### Formation energy, density of states near the Fermi level and mean nearest-neighbour distance for crystals of space group P4/mbm

Calculations with r2SCAN in the unnamed plane-wave code supplied the formation energy, density of states near the Fermi level and mean nearest-neighbour distance shown here for 15 crystals of space group P4/mbm.

```json
[
  {"crystal": "LiY2Si2", "formation energy (eV/atom)": -0.72, "DOS within 0.2 eV of the Fermi level (states/eV per atom)": 0.6, "mean nearest-neighbour distance (Å)": 2.703},
  {"crystal": "Ti2WSi2", "formation energy (eV/atom)": -0.71, "DOS within 0.2 eV of the Fermi level (states/eV per atom)": 0.4, "mean nearest-neighbour distance (Å)": 2.466},
  {"crystal": "LiHg2Si2", "formation energy (eV/atom)": 0.27, "DOS within 0.2 eV of the Fermi level (states/eV per atom)": 0.4, "mean nearest-neighbour distance (Å)": 2.572},
  {"crystal": "Zr2WSi2", "formation energy (eV/atom)": -0.78, "DOS within 0.2 eV of the Fermi level (states/eV per atom)": 0.3, "mean nearest-neighbour distance (Å)": 2.562},
  {"crystal": "Hf3B2", "formation energy (eV/atom)": -0.48, "DOS within 0.2 eV of the Fermi level (states/eV per atom)": 0.9, "mean nearest-neighbour distance (Å)": 2.279},
  {"crystal": "Ti2RuSi2", "formation energy (eV/atom)": -0.84, "DOS within 0.2 eV of the Fermi level (states/eV per atom)": 0.6, "mean nearest-neighbour distance (Å)": 2.453},
  {"crystal": "TiTa2Si2", "formation energy (eV/atom)": -0.73, "DOS within 0.2 eV of the Fermi level (states/eV per atom)": 0.2, "mean nearest-neighbour distance (Å)": 2.504},
  {"crystal": "Hf3Ga2", "formation energy (eV/atom)": -0.52, "DOS within 0.2 eV of the Fermi level (states/eV per atom)": 1.0, "mean nearest-neighbour distance (Å)": 2.682},
  {"crystal": "Zr2TiSi2", "formation energy (eV/atom)": -0.90, "DOS within 0.2 eV of the Fermi level (states/eV per atom)": 0.9, "mean nearest-neighbour distance (Å)": 2.598},
  {"crystal": "Ti2VSi2", "formation energy (eV/atom)": -0.75, "DOS within 0.2 eV of the Fermi level (states/eV per atom)": 0.5, "mean nearest-neighbour distance (Å)": 2.453},
  {"crystal": "Nb2CrB2", "formation energy (eV/atom)": -0.66, "DOS within 0.2 eV of the Fermi level (states/eV per atom)": 0.3, "mean nearest-neighbour distance (Å)": 2.174},
  {"crystal": "Ca3Hg2", "formation energy (eV/atom)": -0.51, "DOS within 0.2 eV of the Fermi level (states/eV per atom)": 0.8, "mean nearest-neighbour distance (Å)": 3.235},
  {"crystal": "Th3Si2", "formation energy (eV/atom)": -0.69, "DOS within 0.2 eV of the Fermi level (states/eV per atom)": 0.8, "mean nearest-neighbour distance (Å)": 2.874},
  {"crystal": "Ta2CrB2", "formation energy (eV/atom)": -0.72, "DOS within 0.2 eV of the Fermi level (states/eV per atom)": 0.3, "mean nearest-neighbour distance (Å)": 2.170},
  {"crystal": "Zr2TaSi2", "formation energy (eV/atom)": -0.89, "DOS within 0.2 eV of the Fermi level (states/eV per atom)": 0.4, "mean nearest-neighbour distance (Å)": 2.592}
]
```

LiHg2Si2 has the highest formation energy in the table, at 0.27 eV/atom, and Zr2TiSi2 the lowest, at −0.90 eV/atom. Here, formation energy and density of states near the Fermi level show no consistent connection. The 3 crystals that contain zirconium have a mean formation energy of −0.86 eV/atom, the others one of −0.59 eV/atom.